For 8 crystals that contain tellurium we calculated the formation energy, density of states near the Fermi level and mean nearest-neighbour distance with PBEsol in GPAW, and the results are in the table below. Unlike the other columns, the mean atomic mass needs no calculation beyond the formula.

```
crystal     structure  formation energy (eV/atom)  mean atomic mass (u)  DOS within 0.2 eV of the Fermi level (states/eV per atom)  mean nearest-neighbour distance (Å)
Fe4TeSeS2       P-6m2                      -0.152                 61.76                                                       1.01                                 2.34
MnFeTe2         P-3m1                      -0.026                 91.50                                                       0.60                                 2.61
In2TeS         P4/mmm                      -0.310                 97.32                                                       0.36                                 2.94
Cd2Sn2Te3S       Pmmm                      -0.309                109.64                                                       0.22                                 2.92
ZnSnTe3           R3m                      -0.155                113.38                                                       0.44                                 2.85
Zn3PbTe4        Pm-3m                      -0.115                114.22                                                       0.26                                 2.94
Sb2Te3         I4_1md                       0.113                125.26                                                       0.20                                 2.90
GaAuTe2           R3m                      -0.143                130.47                                                       0.27                                 2.65
```

On the whole, the density of states near the Fermi level and the mean atomic mass move in opposite directions: a higher density of states near the Fermi level tends to come with a lower mean atomic mass. GaAuTe2 and Cd2Sn2Te3S go the other way. Although the density of states near the Fermi level of GaAuTe2 (0.27 states/eV per atom) is higher than that of Cd2Sn2Te3S (0.22 states/eV per atom), the mean atomic mass of GaAuTe2 (130.47 u) is higher than that of Cd2Sn2Te3S (109.64 u). Of all crystals in the table, Fe4TeSeS2 has the highest density of states near the Fermi level (1.01 states/eV per atom) and Sb2Te3 the lowest density of states near the Fermi level (0.20 states/eV per atom).